Crystals of three elements: band gaps

Listed are 8 crystals of three elements with their band gaps, as calculated with r2SCAN in GPAW. The crystal structures were relaxed beforehand with PBEsol. The mean atomic mass follows directly from the composition and is not a result of the calculations.

```
crystal	band gap (eV)	mean atomic mass (u)
WSiC2 (P6_3mc)	0.00	59.0
Hg6SeS5 (P3m1)	0.00	120.2
MgGeO3 (R-3c)	3.25	29.0
LuScO3 (I4/mcm)	0.95	53.6
LiIn2Pt (Heusler)	0.00	107.9
CsYF4 (R-3m)	7.75	49.6
Ga2AsP (P3m1)	1.32	61.3
TiAlRu2 (Heusler)	0.00	69.2
```

A higher mean atomic mass tends to go with a smaller band gap. The tendency does not hold for CsYF4 and MgGeO3: the mean atomic mass of CsYF4 is higher (49.6 u against 29.0 u), while its band gap is larger (7.75 eV against 3.25 eV).